Computed ionisation energy and minimum direct gap of selected films with (110) faces

Calculated values of ionisation energy and minimum direct gap are given below for 15 films with (110) faces. All were obtained with WC in GPAW. The geometries were taken from an earlier relaxation with r2SCAN.

| crystal | crystal structure | film | ionisation energy (eV) | minimum direct gap (eV) |
|---|---|---|---|---|
| BeS(110) | zinc blende | 20.7 Å | 6.4 | 4.329 |
| GaAs(110) | zinc blende | 12.1 Å | 4.9 | 1.009 |
| TiRuTe(110) | half-Heusler | 8.6 Å | 4.1 | 0.265 |
| Ga2InP3(110) | Cmc2_1 | 7.7 Å | 5.5 | 1.860 |
| ZnSnAs2(110) | I-42d | 8.3 Å | 4.9 | 0.785 |
| PbSe(110) | rock salt | 8.6 Å | 4.5 | 1.121 |
| Al4CO4(110) | Cmc2_1 | 9.6 Å | 4.2 | 0.247 |
| CsTlICl(110) | P4mm | 3.4 Å | 4.9 | 2.953 |
| LiSi2N3(110) | Cmc2_1 | 13.8 Å | 5.5 | 3.896 |
| ZrSiO4(110) | I4_1/amd | 9.4 Å | 7.8 | 4.331 |
| Si(110) | Ia-3 | 4.7 Å, H-capped | 5.0 | 2.104 |
| Mg2Si(110) | antifluorite | 4.5 Å | 3.8 | 0.587 |
| ScAsO4(110) | I4_1/amd | 9.5 Å | 7.9 | 3.486 |
| TiSnS4(110) | Imma | 7.5 Å | 6.2 | 0.624 |
| AgInTe2(110) | I-42d | 4.5 Å | 5.5 | 1.657 |

Values of the minimum direct gap range from 0.247 eV for Al4CO4(110) to 4.331 eV for ZrSiO4(110). On the whole, the ionisation energy is higher where the minimum direct gap is larger, although the tendency is not strict. One departure from this is found for CsTlICl(110) compared with TiSnS4(110). The minimum direct gap is larger for CsTlICl(110) (2.953 eV against 0.624 eV), but the ionisation energy is lower (4.9 eV against 6.2 eV).